For each of 16 crystals of space group P3m1, the table gives the entropy at 298 K and volume per atom as calculated with PET-OMAD-S in UPET 0.3.1.

\begin{tabular}{lrr}
\hline
crystal & entropy at 298 K (J/(K·mol of atoms)) & volume per atom (Å³) \\
\hline
TiSi3C4 & 10.8 & 11.0 \\
Al2InN3 & 14.9 & 12.1 \\
TaSiC2 & 16.4 & 12.2 \\
TiAlCu & 30.9 & 14.3 \\
ScInN2 & 20.2 & 14.5 \\
YGaN2 & 21.7 & 14.6 \\
YScN2 & 18.9 & 15.1 \\
LuCuS2 & 34.4 & 18.7 \\
MgBeSe2 & 28.4 & 21.3 \\
SiGe & 26.3 & 21.3 \\
AlGaSbP & 30.8 & 24.1 \\
AlInSbP & 33.4 & 26.8 \\
MgCdSe2 & 39.2 & 27.2 \\
CaMgCdSb2 & 41.1 & 27.7 \\
ZnBeCdTe3 & 39.0 & 28.0 \\
MgCd2Te2Se & 43.5 & 31.6 \\
\hline
\end{tabular}

The entropies at 298 K and volumes per atom broadly rise together: crystals with a higher entropy at 298 K mostly show a larger volume per atom. The tendency does not hold for TiAlCu and YScN2. Here the crystal with the higher entropy at 298 K, TiAlCu (30.9 J/(K·mol of atoms) against 18.9 J/(K·mol of atoms)), has the smaller volume per atom (14.3 Å³ against 15.1 Å³).

The values of entropy at 298 K span the interval between TiSi3C4, with 10.8 J/(K·mol of atoms), and MgCd2Te2Se, with 43.5 J/(K·mol of atoms). Compare TiAlCu and AlGaSbP: the entropy at 298 K differs little (30.9 J/(K·mol of atoms) against 30.8 J/(K·mol of atoms)), while the volume per atom differs markedly (14.3 Å³ against 24.1 Å³).